## Point defects in crystals that contain molybdenum: defect formation energy and density of states near the Fermi level

Let's start with the table. It has 17 point defects in crystals that contain molybdenum, and the defect formation energy and density of states near the Fermi level for each come from calculations with PBEsol in Quantum ESPRESSO 7.5.

```
crystal    crystal structure                                                                         defect  defect formation energy (eV)  DOS within 0.4 eV of the Fermi level (states/eV per atom)
MoSi2                 I4/mmm                                               H interstitial, cell of 28 atoms                          1.17                                                      0.147
Zn7Mo                  Fm-3m                                               C interstitial, cell of 33 atoms                          1.80                                                      0.252
Nb2Mo2CN3               P3m1                                C-on-N antisite (site 2 of 3), cell of 32 atoms                          1.48                                                      0.277
MoSi2C3                 P3m1                                     Si vacancy (site 4 of 4), cell of 47 atoms                          5.82                                                      0.317
NiMoP2                 P-3m1  Ni-on-Mo antisite, +0.8% biaxial strain in the (0001) plane, cell of 36 atoms                          1.25                                                      0.349
NbMoB4                P6/mmm                                                   Nb vacancy, cell of 23 atoms                          2.19                                                      0.358
Ta2W2MoN5               P3m1                                     Ta vacancy (site 1 of 2), cell of 39 atoms                          0.90                                                      0.410
TaWMoN3                 P3m1                             N vacancy (next to 3 Ta and 3 W), cell of 23 atoms                          2.30                                                      0.421
AlGaMo6                 Pm-3                                            Al-on-Ga antisite, cell of 32 atoms                         -0.20                                                      0.435
WMoC                    P3m1                                                    W vacancy, cell of 26 atoms                          2.36                                                      0.448
WMoN2                  P-6m2                                                   Mo vacancy, cell of 31 atoms                         -0.34                                                      0.478
MoSiC2                 P-4m2                                                   Si vacancy, cell of 31 atoms                          2.20                                                      0.543
W3Mo5                   C2/m                      Mo-on-W antisite (next to 4 Mo and 4 W), cell of 32 atoms                         -0.02                                                      0.587
TaWMo2N4                P3m1                            N vacancy (next to 1 Mo and 3 Ta), cell of 31 atoms                          1.92                                                      0.606
YNbMo4                 F-43m                                             Nb-on-Y antisite, cell of 24 atoms                          0.15                                                      0.722
TaNbMo2               I4/mmm            Nb vacancy, −3% biaxial strain in the (001) plane, cell of 31 atoms                          4.26                                                      0.725
RuMo                 WC type  Mo-on-Ru antisite, +1.2% biaxial strain in the (0001) plane, cell of 36 atoms                          0.87                                                      1.008
```

Among these crystals, the Mo-on-Ru antisite in RuMo has the highest density of states near the Fermi level, 1.008 states/eV per atom, while the H interstitial in MoSi2 has the lowest, 0.147 states/eV per atom. Defect formation energy and density of states near the Fermi level don't seem to be connected in any clear way for these crystals.

All defects here carry no charge. Their energies assume that atoms are exchanged with the pure elements.